Surface energy and mean nearest-neighbour distance of films that contain titanium from calculation

Calculations with PET-MAD-S 1.6 in UPET provided the surface energy and mean nearest-neighbour distance of the 19 films that contain titanium listed here.

```
crystal	crystal structure	film	surface energy (J/m²)	mean nearest-neighbour distance (Å)
TiO2(001)	P2_1/c	10.0 Å	0.835	1.8365
TiPdSi2(010)	Pmn2_1	11.4 Å	0.994	2.5205
TiPtSi2(100)	Pmn2_1	7.1 Å	1.331	2.4148
HfTi2N3(110)	I4/mmm	8.7 Å	1.368	2.0698
TiVCN(110)	P4/mmm	6.2 Å	1.408	2.0348
TiVSi2Ge2(110)	F222	6.3 Å	1.726	2.4395
TiAl(110)	P4/mmm	12.0 Å	1.897	2.7881
TiSi2(001)	Fddd	10.7 Å	1.946	2.4972
TiSi(010)	Pnma	7.2 Å	2.046	2.4512
TiMo3N2(010)	Imm2	6.3 Å	2.050	2.0592
Ti3Be2Ga(10-10)	P-3m1	11.0 Å	2.152	2.4516
TiRh(11-20)	WC type	5.7 Å	2.184	2.5535
TiNbRu2(110)	Heusler	4.4 Å	2.267	2.5303
Ti3MoN2(010)	Imm2	8.3 Å	2.272	2.0170
TiCu(100)	P4/nmm	6.2 Å	2.347	2.5488
Hf3Ti2N5(100)	C2/m	4.5 Å	2.699	2.0023
ZrTiNb2N4(010)	C2/m	4.7 Å	2.751	2.0903
HfTi2V2N5(001)	Immm	7.5 Å	3.026	2.0161
TiVWN3(010)	Amm2	4.3 Å	3.204	2.0122
```

The surface energy ranges from 0.835 J/m² for TiO2(001) to 3.204 J/m² for TiVWN3(010). No clear link between the surface energy and the mean nearest-neighbour distance is apparent in these data.